## Table of calculated mean nearest-neighbour distance and elastic constant C44: crystals of space group P6_3/mcm

For 10 crystals of space group P6_3/mcm, the mean nearest-neighbour distance and elastic constant C44 were calculated with PET-OMAD-S using UPET 0.3.1, and the results are given in the table.

```
crystal    mean nearest-neighbour distance (Å)  C44 (GPa)
Sr6GaAs5                                2.8283      16.72
Ca5Bi3                                  3.1754      20.43
Sr6GaP5                                 2.7489      20.54
Y5Bi3                                   3.1065      29.55
Ti2Nb3Si3                               2.5823      38.33
Zr3Nb2Al3                               2.7840      44.50
Hf3Nb2Al3                               2.7638      54.65
Hf3Ti2Si3                               2.6620      67.94
Ta5P6                                   2.4887     106.22
Ta5C6                                   2.1859     149.63
```

- An inverse relation between elastic constant C44 and mean nearest-neighbour distance is seen: the crystals with a higher elastic constant C44 mostly show a smaller mean nearest-neighbour distance.
- One deviation is seen for Zr3Nb2Al3 compared with Sr6GaP5: the elastic constant C44 is higher for Zr3Nb2Al3 (44.50 GPa) than for Sr6GaP5 (20.54 GPa), whereas the mean nearest-neighbour distance of Zr3Nb2Al3 (2.7840 Å) is larger than that of Sr6GaP5 (2.7489 Å).
- The highest elastic constant C44 in the table is found for Ta5C6 (149.63 GPa), and the lowest elastic constant C44 for Sr6GaAs5 (16.72 GPa).